# Crystals of space group R3m, with calculated formation energy, minimum optical phonon frequency, elastic constant C33 and longitudinal speed of sound

The table below lists formation energy, minimum optical phonon frequency, elastic constant C33 and longitudinal speed of sound for 17 crystals of space group R3m, calculated with PET-MAD-S 1.6 in UPET.

<table>
<tr><th>crystal</th><th>formation energy (eV/atom)</th><th>min. optical phonon at Γ (cm⁻¹)</th><th>C33 (GPa)</th><th>longitudinal speed of sound (km/s)</th></tr>
<tr><td>Cs3RbLi2In2I12</td><td>-1.41</td><td>17</td><td>25.15</td><td>2.2</td></tr>
<tr><td>NaYTeSe</td><td>-1.80</td><td>105</td><td>49.82</td><td>3.7</td></tr>
<tr><td>CdPb3Te2Se2</td><td>-0.57</td><td>34</td><td>59.53</td><td>2.9</td></tr>
<tr><td>InAuSb2</td><td>0.03</td><td>32</td><td>66.18</td><td>2.9</td></tr>
<tr><td>In5As4P</td><td>-0.38</td><td>31</td><td>103.75</td><td>4.1</td></tr>
<tr><td>HfZnP2</td><td>-0.55</td><td>50</td><td>104.30</td><td>4.1</td></tr>
<tr><td>Ga7Sb6As</td><td>-0.25</td><td>27</td><td>106.28</td><td>4.1</td></tr>
<tr><td>GaIn6As7</td><td>-0.38</td><td>24</td><td>107.27</td><td>4.1</td></tr>
<tr><td>Si7Pb3</td><td>0.37</td><td>32</td><td>124.12</td><td>4.5</td></tr>
<tr><td>Mg2AuN</td><td>-0.71</td><td>86</td><td>124.19</td><td>4.5</td></tr>
<tr><td>Ge4Sn7C3</td><td>0.55</td><td>25</td><td>147.37</td><td>4.3</td></tr>
<tr><td>InSiP</td><td>-0.19</td><td>50</td><td>153.20</td><td>5.4</td></tr>
<tr><td>VInC2</td><td>0.54</td><td>123</td><td>221.84</td><td>6.0</td></tr>
<tr><td>Si7C3</td><td>0.19</td><td>100</td><td>350.62</td><td>9.1</td></tr>
<tr><td>TiMoSiC</td><td>-0.52</td><td>186</td><td>351.38</td><td>7.3</td></tr>
<tr><td>Si6SnC7</td><td>-0.09</td><td>84</td><td>484.85</td><td>10.1</td></tr>
<tr><td>ScAl2InN4</td><td>-1.17</td><td>133</td><td>516.81</td><td>8.7</td></tr>
</table>

The highest longitudinal speed of sound in the table is that of Si6SnC7, at 10.1 km/s, and the lowest is that of Cs3RbLi2In2I12, at 2.2 km/s. In general, the longitudinal speed of sound is higher where the elastic constant C33 is higher. One departure from this concerns InAuSb2 and NaYTeSe. Although the elastic constant C33 of InAuSb2 is higher, at 66.18 GPa against 49.82 GPa, its longitudinal speed of sound is lower, at 2.9 km/s against 3.7 km/s. A mean longitudinal speed of sound of 7.4 km/s is found for the 5 crystals that contain carbon, and one of 4.3 km/s for the others.